This table brings together 19 crystals that contain silicon and reports their elastic constant C44, Debye temperature, mean nearest-neighbour distance and bulk modulus, which we compute with SevenNet-l3i5 in SevenNet.

| crystal | C44 (GPa) | elastic Debye temperature (K) | mean nearest-neighbour distance (Å) | bulk modulus (GPa) |
|---|---|---|---|---|
| AlW6Si (Pm-3) | 67.25 | 303 | 2.5538 | 245.43 |
| HfTiSiC (R3m) | 81.87 | 425 | 2.3154 | 168.92 |
| Ba2Si (antifluorite) | 5.25 | 142 | 3.4965 | 24.17 |
| RuSi (CsCl type) | 65.52 | 419 | 2.5459 | 278.24 |
| BaSc4Si3 (P4/mmm) | 28.10 | 321 | 2.8726 | 63.86 |
| Os4Si3Ge (R3) | 52.08 | 289 | 2.4174 | 162.75 |
| TiNiSi (half-Heusler) | 58.71 | 449 | 2.4069 | 188.62 |
| HgSiSnO (R3m) | 15.19 | 175 | 2.2621 | 51.45 |
| Si4GeC5 (I-4) | 178.54 | 864 | 1.9070 | 195.92 |
| V3Si (Pm-3n) | 53.72 | 434 | 2.4234 | 178.46 |
| SnSiO4 (P-42_1m) | 117.52 | 704 | 1.8451 | 209.81 |
| SiGe (zinc blende) | 45.48 | 383 | 2.4218 | 79.08 |
| Fe3Si (Pm-3n) | 39.95 | 455 | 2.3127 | 182.17 |
| VNiSi (half-Heusler) | 59.43 | 425 | 2.3704 | 265.45 |
| SiGePb2O8 (I-4) | 17.23 | 276 | 1.8165 | 107.01 |
| Ta3Co3SiGe2 (P-6) | 78.02 | 296 | 2.4412 | 186.82 |
| LaFe3Si2 (P6/mmm) | 60.21 | 351 | 2.4842 | 136.17 |
| Nb2CoNiSi2 (R-3m) | 62.35 | 353 | 2.3874 | 173.43 |
| NiRuSi2 (P4/mmm) | 60.71 | 387 | 2.4858 | 249.60 |

As a rule, the crystals with the higher bulk modulus also show the higher elastic constant C44. One exception involves VNiSi and HfTiSiC. Although VNiSi has the higher bulk modulus, with 265.45 GPa against 168.92 GPa, its elastic constant C44 of 59.43 GPa is lower than that of HfTiSiC, 81.87 GPa. Of the crystals in the table, 4 contain nickel. Their mean bulk modulus is 219.28 GPa, against 151.35 GPa for the remainder. Ba2Si has the lowest bulk modulus of the set and RuSi the highest, with 24.17 GPa and 278.24 GPa. These calculations leave open whether every crystal listed here can be made. Some exist only on paper.